### Calculated maximum atomic spin moment and gap between filled and empty levels of point defects in crystals that contain nitrogen

All of the numbers in the following table come from calculations with PBE0@PBE, run in GPAW. They give the maximum atomic spin moment and gap between filled and empty levels of 19 point defects in crystals that contain nitrogen. For these calculations we started from crystal structures that had been relaxed with r2SCAN.

```
crystal,crystal structure,defect,max. spin moment of an atom (μB),gap between filled and empty levels (eV)
ZnH8Br2N4,C2/m,"Si-doped, cell of 30 atoms",0.213,2.22
AlBN2,P3m1,"Si-doped, cell of 36 atoms",0.121,2.20
SiGe5N8,I-4,"N interstitial, cell of 29 atoms",0.174,2.35
NaNO3,R-3c,"N interstitial, cell of 31 atoms",0.211,3.22
TaNO,P2_1/c,"P-doped, cell of 24 atoms",0.218,1.78
Ca2BrN,R-3m,"Ca vacancy, cell of 27 atoms",0.190,1.60
SiGeN2O,Cc,"N vacancy (next to 2 Ge and 1 Si), cell of 29 atoms",0.179,2.05
Si3Ge3N8,R3,"N vacancy (next to 1 Ge and 2 Si), cell of 27 atoms",0.195,1.73
BN,wurtzite,"B interstitial, cell of 49 atoms",0.151,2.51
AlN,zinc blende,"Al vacancy, cell of 53 atoms",0.225,1.04
Si2GeN4,Pm,"Sb-doped, cell of 28 atoms",0.168,2.02
SrMg2N2,P4mm,"N interstitial, cell of 31 atoms",0.146,1.95
Na3BN2,P2_1/c,"B interstitial, cell of 25 atoms",0.082,2.25
H4NF,P6_3mc,"C-doped, cell of 36 atoms",0.262,4.51
LiNO3,R-3c,"Cl-doped, cell of 30 atoms",0.181,3.31
LiH2N,I-4,"N vacancy, cell of 31 atoms",0.045,1.79
YAlGa4N6,Cm,"Ga vacancy (site 2 of 2), cell of 35 atoms",0.254,1.89
AlGa2N3,Imm2,"N vacancy (next to 1 Al and 3 Ga), cell of 29 atoms",0.122,1.45
GaInN2,P3m1,"In vacancy, cell of 35 atoms",0.271,1.14
```

- If we sort the table by gap between filled and empty levels, C-doped H4NF comes out on top with 4.51 eV, and the Al vacancy in AlN sits at the bottom with 1.04 eV.
- If we compare the gap between filled and empty levels with the maximum atomic spin moment, no clear pattern appears in these data.
- Looking only at the gap between filled and empty levels, we could hardly tell Si-doped ZnH8Br2N4 (2.22 eV) from the B interstitial in Na3BN2 (2.25 eV). Their maximum atomic spin moment, on the other hand, is clearly different, with 0.213 μB and 0.082 μB.